# Table of volumes per atom for crystals of two elements

The table lists the volumes per atom of 16 crystals of two elements, calculated with PBE in the unnamed plane-wave code. The mean atomic mass is taken from the formula rather than from the calculations.

```
crystal	volume per atom (Å³)	mean atomic mass (u)
Ag9Ru7 (Amm2)	15.92	105
Na2N (I4/mcm)	16.28	20
TaAu2 (I4_1/amd)	18.54	192
Hf5S3 (P-6m2)	18.90	124
MnS (zinc blende)	15.45	43
CuW3 (Fm-3m)	15.30	154
TaH3 (P6_3/m)	7.63	46
BiS7 (P-3m1)	25.77	54
Sr4O3 (P-43m)	26.75	57
IrS (zinc blende)	18.31	112
Co2Si3 (P-3m1)	11.94	40
Be3Te4 (R3m)	34.85	77
ZnO (P6_122)	19.00	41
PbS2 (rutile)	27.62	90
Ga2H (Pn-3m)	15.08	47
SrSi3 (P6_3/mmc)	21.45	43
```

Sorting the crystals by volume per atom reveals no clear pattern in the mean atomic mass. Volumes from PBE are usually a little larger than measured ones, so the densities are slightly too low.